Crystals that contain platinum: formation energy and density of states near the Fermi level

Using VASP 6.6.1 with optB86b-vdW, we calculated the formation energy and density of states near the Fermi level of 9 crystals that contain platinum. The table summarises these values. The mean atomic mass follows from the formula and does not depend on the calculations.

| crystal | structure | formation energy (eV/atom) | DOS within 0.2 eV of the Fermi level (states/eV per atom) | mean atomic mass (u) |
|---|---|---|---|---|
| SrGa2Pt3 | P6/mmm | -0.87 | 0.260 | 135 |
| NiCu2Pt | P4/mmm | -0.07 | 1.297 | 95 |
| PtSn2 | fluorite | -0.47 | 0.355 | 144 |
| Pt3Mo | I4/mmm | -0.28 | 0.792 | 170 |
| Pt3TeSe5 | P3m1 | -0.36 | 0.300 | 123 |
| Cu2AgPt | P4mm | -0.02 | 0.345 | 108 |
| Ga2Pt | antifluorite | -0.55 | 0.407 | 112 |
| CuPtIrRu | P3m1 | 0.06 | 1.029 | 138 |
| Pt2Si | I4/mmm | -0.67 | 0.251 | 139 |

For the density of states near the Fermi level, the two extremes are NiCu2Pt, at 1.297 states/eV per atom, and Pt2Si, at 0.251 states/eV per atom. Crystals with a higher density of states near the Fermi level mostly have a higher formation energy as well, although this is a tendency rather than a strict rule.

Compare Pt3Mo with Cu2AgPt. Although the density of states near the Fermi level of Pt3Mo (0.792 states/eV per atom) is higher than that of Cu2AgPt (0.345 states/eV per atom), the formation energy of Pt3Mo (-0.28 eV/atom) is lower than that of Cu2AgPt (-0.02 eV/atom). Likewise, Ga2Pt and Pt3TeSe5 do not follow the tendency. With 0.407 states/eV per atom, the density of states near the Fermi level of Ga2Pt is higher than the 0.300 states/eV per atom of Pt3TeSe5, but its formation energy of -0.55 eV/atom is lower than the -0.36 eV/atom found for Pt3TeSe5.